The table lists band gaps for 11 crystals that contain selenium, calculated at the PBE level with GPAW. Geometries come from an earlier relaxation with PBEsol. The column of mean atomic mass follows directly from each formula.

```
crystal       structure  band gap (eV)  mean atomic mass (u)
Zn6Be2TeSeS6         Pm            1.0                  50.6
MgGa2Se2S2           C2            2.3                  55.1
CaSe          rock salt            2.0                  59.5
CuAsSe2             R3m            0.2                  74.1
Zn3HgSe4             Pm            0.6                  89.1
Mg2Cd2Te3Se          C2            1.4                  91.9
Lu2GaInSe6        P-6m2            0.0                 100.8
Cd2TeSe          P4/mmm            0.0                 107.8
OsSe2              Pa-3            0.0                 116.1
Sn4Te3Se            R3m            0.0                 117.1
AuBiSe2            P3m1            0.0                 141.0
```

Where the mean atomic mass is higher, the band gap is usually smaller. One departure: CaSe exceeds Zn6Be2TeSeS6 in mean atomic mass (59.5 u against 50.6 u), while its band gap of 2.0 eV is larger than the 1.0 eV of Zn6Be2TeSeS6. Mg2Cd2Te3Se likewise departs from the trend relative to CuAsSe2, combining a higher mean atomic mass (91.9 u vs. 74.1 u) with a larger band gap (1.4 eV vs. 0.2 eV). Whether every one of these crystals can be made is not shown by these calculations. Some exist only on paper.